Below are the effective electron mass and band gap of 8 crystals that contain oxygen, all computed with PBEsol using VASP.

| crystal | electron mass (mₑ) | band gap (eV) |
|---|---|---|
| ZnTeO4 (P2/c) | 0.218 | 0.66 |
| ScAuSn2O6 (Pmm2) | 0.264 | 0.59 |
| Mg2CdHg3O6 (C2/m) | 0.415 | 1.36 |
| KAgH2O2 (Pma2) | 0.537 | 1.19 |
| Zr4HfO10 (I4/m) | 0.785 | 3.37 |
| Ti3SiO8 (C222) | 0.795 | 2.05 |
| MgTa2O6 (P4_2/mnm) | 1.651 | 2.87 |
| LuTaO4 (Cmc2_1) | 1.694 | 3.47 |

In most cases, a crystal with a larger effective electron mass also has a larger band gap. ScAuSn2O6 and ZnTeO4 are an exception. With 0.264 mₑ against 0.218 mₑ, ScAuSn2O6 has the larger effective electron mass, yet its band gap of 0.59 eV is smaller than the 0.66 eV of ZnTeO4. With 0.785 mₑ and 0.795 mₑ, Zr4HfO10 and Ti3SiO8 are close in effective electron mass, while their band gap is clearly apart (3.37 eV and 2.05 eV). Measured band gaps are usually larger than those calculated with PBEsol.